We calculate surface energy and mean nearest-neighbour distance for 12 films that contain cobalt with PET-OMat-S, running UPET, and list the results below.

```
crystal,crystal structure,film,surface energy (J/m²),mean nearest-neighbour distance (Å)
CoGe(110),CsCl type,8.3 Å,0.54,2.44
V2MnCoSb2(11-20),R3m,8.3 Å,1.41,2.43
Co5Ru(001),P2/m,6.2 Å,2.20,2.50
CoNiGe2(010),Pmn2_1,16.0 Å,1.89,2.35
VCoSi(100),Pnma,11.8 Å,3.05,2.33
MnCo2Si(110),Heusler,5.9 Å,2.16,2.39
Fe4Co(10-11),R-3m,4.2 Å,2.95,2.11
Al4CoRu(11-20),R-3m,4.1 Å,1.38,2.38
Co2SiGe(100),P2_1,9.1 Å,1.41,2.33
Ga3Co2Ir(110),P4/mmm,6.2 Å,1.29,2.50
CoNiB2(010),Amm2,4.4 Å,2.78,1.92
FeCo2NiB2(110),Fmm2,7.2 Å,2.43,2.03
```

We see a general tendency for a higher surface energy to go with a smaller mean nearest-neighbour distance. Compare Co5Ru(001) with Al4CoRu(11-20): the surface energy of Co5Ru(001) is higher (2.20 J/m² against 1.38 J/m²), and still its mean nearest-neighbour distance is larger, at 2.50 Å against 2.38 Å. The surface energy is highest for VCoSi(100) (3.05 J/m²) and lowest for CoGe(110) (0.54 J/m²).